# Worked example: basal-plane product of resistivity and mean free path and basal-plane Drude plasma energy of crystals of space group P4/nmm

In this exercise we work with 16 crystals of space group P4/nmm, whose basal-plane product of resistivity and mean free path and basal-plane Drude plasma energy were computed at the PBEsol level in the unnamed code. Only the mean atomic mass was obtained without calculation, simply from the formula.

```
crystal  basal-plane product of resistivity and mean free path (×10⁻¹⁶ Ω m²)  mean atomic mass (u)  basal-plane Drude plasma energy (eV)
NbMo                                                                     6.4                    94                                  8.28
TaW                                                                      6.9                   182                                  7.79
MgAlSi                                                                   8.6                    26                                  7.71
TaV                                                                      4.3                   116                                  7.40
TaSiGe                                                                  12.3                    94                                  5.91
ZrRuN                                                                    7.3                    69                                  5.48
ZrIn                                                                     8.1                   103                                  5.06
CaGaN                                                                   18.6                    41                                  4.86
HfTaSi                                                                  13.5                   129                                  4.85
VSiGe                                                                   11.3                    51                                  4.84
NaMgGe                                                                  14.0                    40                                  4.69
TiCd                                                                    12.5                    80                                  4.55
MoSiAs                                                                  12.3                    66                                  4.24
NiPdGe                                                                  25.9                    79                                  3.39
TiRuGe                                                                  19.2                    74                                  3.33
NbGeSb                                                                  39.1                    96                                  2.27
```

Basal-plane product of resistivity and mean free path and basal-plane Drude plasma energy tend to move in opposite directions here, a larger basal-plane product of resistivity and mean free path mostly coming with a lower basal-plane Drude plasma energy. CaGaN runs against this trend. Its basal-plane product of resistivity and mean free path is larger than that of MoSiAs (18.6 ×10⁻¹⁶ Ω m² against 12.3 ×10⁻¹⁶ Ω m²), yet its basal-plane Drude plasma energy is higher (4.86 eV against 4.24 eV). Averaged over the 6 crystals that contain germanium, the basal-plane Drude plasma energy comes to 4.07 eV, compared with 6.02 eV for the rest. At the top of the range stands NbMo, with a basal-plane Drude plasma energy of 8.28 eV. At the bottom stands NbGeSb, with 2.27 eV.